Results for aluminium-doped crystals: change in volume per atom and distance to the site's neighbours

Calculations with SevenNet-0+D3(BJ), carried out in SevenNet, provided the change in volume per atom and distance to the site's neighbours of the 9 aluminium-doped crystals given in the table.

| crystal | crystal structure | defect | change in volume (%) | mean distance to neighbours (Å) |
|---|---|---|---|---|
| Si3SnO8 | Cmmm | Al-doped, cell of 24 atoms | 2.8 | 1.9128 |
| Si3Ge3N8 | Cc | Al-doped, cell of 28 atoms | 0.5 | 1.8413 |
| Ga4TeSe3 | P3m1 | Al-doped, cell of 32 atoms | 0.2 | 2.5792 |
| Ga2HgSe4 | I-4 | Al-doped, cell of 35 atoms | 0.0 | 2.4153 |
| MgZnSiO4 | I2_12_12_1 | Al-doped, cell of 28 atoms | -0.3 | 1.8015 |
| Ga3InN4 | P6_3mc | Al-doped, cell of 32 atoms | -0.6 | 1.9107 |
| MgZnCl4 | P-4m2 | Al-doped, cell of 24 atoms | -1.0 | 2.1689 |
| Mg2TiO4 | Imma | Al-doped, cell of 28 atoms | -1.3 | 1.8203 |
| GaSe | P6_3/mmc | Al-doped, cell of 32 atoms | -1.7 | 2.6063 |

Within this set, the changes in volume per atom and distances to the site's neighbours show no evident correlation. The change in volume per atom ranges from -1.7 % for Al-doped GaSe to 2.8 % for Al-doped Si3SnO8.